For 14 gallium vacancies, we collect here the defect formation energy and outward shift of the neighbours as calculated with MACE-MPA-0+D3(BJ) using MACE.

\begin{tabular}{lrrrr}
\hline
crystal & crystal structure & defect & defect formation energy (eV) & mean outward shift of neighbours (Å) \\
\hline
GaSe & R3m & Ga vacancy (site 2 of 2), cell of 27 atoms & 2.31 & -0.333 \\
Ga4Se3S & P3m1 & Ga vacancy (site 4 of 4), cell of 31 atoms & 2.42 & -0.455 \\
GaAlP2 & R3m & Ga vacancy, cell of 27 atoms & 2.97 & -0.157 \\
ScAlGaInO6 & R3 & Ga vacancy, cell of 39 atoms & 8.72 & 0.183 \\
GaAlN2 & Pm & Ga vacancy (site 4 of 4), cell of 31 atoms & 6.91 & 0.136 \\
Ga5Sb2As2P & R3m & Ga vacancy (site 2 of 5), cell of 29 atoms & 1.81 & -0.488 \\
Ga2O3 & C2/m & Ga vacancy (4-fold site), cell of 29 atoms & 9.87 & -0.009 \\
Ga4InSb5 & R3m & Ga vacancy (site 4 of 4), cell of 29 atoms & 1.14 & -0.497 \\
Al3Ga3SbAs5 & P3m1 & Ga vacancy (site 3 of 3), cell of 35 atoms & 3.18 & -0.251 \\
Ga2In2Te5S & Cm & Ga vacancy (site 2 of 2), cell of 29 atoms & 1.62 & -0.104 \\
Al2GaInN4 & Pmm2 & Ga vacancy, cell of 31 atoms & 7.52 & 0.128 \\
GaInP2 & Cm & Ga vacancy (site 1 of 3), cell of 35 atoms & 2.80 & -0.108 \\
Al2Ga3AsP4 & Imm2 & Ga vacancy (next to 2 As and 2 P), cell of 29 atoms & 2.78 & -0.290 \\
AlGaO3 & R-3 & Ga vacancy, cell of 39 atoms & 9.38 & 0.110 \\
\hline
\end{tabular}

Looking down the table, the crystals with a higher defect formation energy mostly show a larger outward shift of the neighbours as well. Still, there are departures from the trend, such as the Ga vacancy in Al2Ga3AsP4 and the Ga vacancy in Ga2In2Te5S. Here the Ga vacancy in Al2Ga3AsP4 has the higher defect formation energy, at 2.78 eV against 1.62 eV, while its outward shift of the neighbours is smaller, at −0.290 Å against −0.104 Å.

Among these crystals, the Ga vacancy in Ga2O3 has the highest defect formation energy at 9.87 eV, while the Ga vacancy in Ga4InSb5 has the lowest at 1.14 eV. On average, the defect formation energy comes to 9.32 eV for the 3 crystals that contain oxygen and to 3.22 eV for the others.

Each defect is treated as neutral, and its energy is for atoms exchanged with the pure elements.